### Table: maximum shift of a host atom and density of states near the Fermi level for point defects in crystals that contain nitrogen

This page gives calculated maximum shift of a host atom and density of states near the Fermi level for 14 point defects in crystals that contain nitrogen. The calculations were done in the unnamed plane-wave code at the r2SCAN level.

```
crystal     crystal structure                                                                 defect  max. shift of a host atom (Å)  DOS within 0.4 eV of the Fermi level (states/eV per atom)
Zr3Ti4N7                 C2/m                             Ti vacancy (site 2 of 2), cell of 41 atoms                           0.17                                                       0.35
Zr3HfCN3                 Amm2                                      N-on-C antisite, cell of 32 atoms                           0.04                                                       0.28
NbVN2                    Pmm2                                     Nb-on-V antisite, cell of 32 atoms                           0.04                                                       0.14
TiTaCN                    R3m                                            N vacancy, cell of 27 atoms                           0.09                                                       0.35
Hf4CN2                  I-4m2                              N vacancy (site 1 of 2), cell of 34 atoms                           0.07                                                       0.46
TaWN2                   P-6m2                                            N vacancy, cell of 35 atoms                           0.05                                                       0.29
Nb3CN2                  P-6m2                     Nb vacancy (next to 3 C and 3 N), cell of 23 atoms                           0.14                                                       0.31
MoN                  P6_3/mmc  N vacancy, −0.8% biaxial strain in the (0001) plane, cell of 31 atoms                           0.04                                                       0.39
TaNb3VN5                 P3m1                              N vacancy (site 4 of 5), cell of 39 atoms                           0.03                                                       0.19
ZrTi4N5                  I4/m                                       O interstitial, cell of 31 atoms                           0.41                                                       0.38
ScHf6N8                 Fm-3m                                    Sc-on-Hf antisite, cell of 30 atoms                           0.03                                                       0.14
In4As2PN                  R3m                             As vacancy (site 1 of 2), cell of 31 atoms                           0.29                                                       0.12
Zr2HfTi2N5               C2/m                                           Ti vacancy, cell of 29 atoms                           0.17                                                       0.25
Y2Sc3N5                  R-3m                                       N interstitial, cell of 41 atoms                           0.63                                                       0.08
```

The density of states near the Fermi level ranges from 0.08 states/eV per atom for the N interstitial in Y2Sc3N5 up to 0.46 states/eV per atom for the N vacancy in Hf4CN2. The maximum shift of a host atom and the density of states near the Fermi level show no obvious trend against each other in this set. The mean density of states near the Fermi level is 0.35 states/eV per atom for the 4 crystals that contain carbon and 0.23 states/eV per atom for all other crystals in the table.